The table below gives the minimum direct gap, electron affinity, ionisation energy and surface energy of 11 films with (010) faces, which I calculated with PBE in SIESTA.

| crystal | crystal structure | film | minimum direct gap (eV) | electron affinity (eV) | ionisation energy (eV) | surface energy (J/m²) |
|---|---|---|---|---|---|---|
| GeSnO4(010) | P2_1/c | 9.9 Å | 0.9 | 6.511 | 7.4 | 1.16 |
| HfSiO4(010) | Cmmm | 6.6 Å | 2.0 | 5.215 | 7.2 | 1.00 |
| Mg2ZnCdO4(010) | Amm2 | 12.0 Å | 1.2 | 4.272 | 5.3 | 0.99 |
| SiGeO4(010) | P2_1/c | 6.6 Å | 2.8 | 5.600 | 8.4 | 0.91 |
| TaNbO5(010) | P2_1/m | 9.6 Å | 2.0 | 4.119 | 6.1 | 0.75 |
| AlGa3InAs5(010) | Cm | 8.3 Å | 1.2 | 3.740 | 4.9 | 0.58 |
| YTaO4(010) | P2/c | 5.5 Å | 4.6 | 2.878 | 7.5 | 0.58 |
| CaH2(010) | Pnma | 3.5 Å | 3.8 | 1.695 | 5.4 | 0.57 |
| TlAgTe(010) | Pnma | 7.4 Å | 1.1 | 3.602 | 4.6 | 0.25 |
| BiSeI(010) | Pnma | 8.4 Å | 1.9 | 3.767 | 5.7 | 0.22 |
| Pb3TeSeS(010) | Imm2 | 12.6 Å | 1.2 | 3.395 | 4.6 | 0.15 |

The electron affinity ranges from 1.695 eV for CaH2(010) to 6.511 eV for GeSnO4(010). Crystals with a higher surface energy mostly have a larger electron affinity as well. YTaO4(010) goes against this. Its surface energy is higher than that of BiSeI(010) (0.58 J/m² against 0.22 J/m²), yet its electron affinity is smaller (2.878 eV against 3.767 eV). There is a further exception in my results. For CaH2(010) I obtain a surface energy of 0.57 J/m² and an electron affinity of 1.695 eV, whereas for Pb3TeSeS(010) the values are 0.15 J/m² and 3.395 eV. So CaH2(010) has the higher surface energy, yet its electron affinity is smaller than that of Pb3TeSeS(010).